# Films with (001) faces: minimum direct gap, electron affinity and ionisation energy

Listed below are the minimum direct gap, electron affinity and ionisation energy of 7 films with (001) faces. All values were obtained from calculations with PBE+D3(BJ) in CP2K 2026.2. Prior to these calculations, all structures were relaxed with PBEsol.

```
crystal        crystal structure              film  minimum direct gap (eV)  electron affinity (eV)  ionisation energy (eV)
Al2O3(001)                  C2/m            10.9 Å                     2.82                     4.0                     6.8
LiAgF4(001)               P2_1/c             4.0 Å                     1.68                     6.8                     8.4
Cd2P3I(001)                 C2/c             3.7 Å                     1.46                     3.6                     4.9
GeSnO4(001)              P-42_1m             6.1 Å                     1.41                     6.4                     7.8
Ge3Sn(001)                  C2/m   7.2 Å, H-capped                     1.10                     3.8                     4.9
Mg3Zn2O5(001)               Immm             7.5 Å                     0.95                     3.1                     4.1
Sn(001)                  diamond  13.1 Å, H-capped                     0.47                     4.1                     4.5
```

- The minimum direct gap ranges from 0.47 eV for Sn(001) to 2.82 eV for Al2O3(001).
- A higher ionisation energy tends to go with a larger minimum direct gap in this table.
- LiAgF4(001) and Al2O3(001) run against this tendency. Although LiAgF4(001) has the higher ionisation energy (8.4 eV, compared with 6.8 eV for Al2O3(001)), its minimum direct gap of 1.68 eV is smaller than the 2.82 eV of Al2O3(001).
- Taken together, the 3 crystals that contain tin give a mean minimum direct gap of 0.99 eV, the remaining ones a mean of 1.73 eV.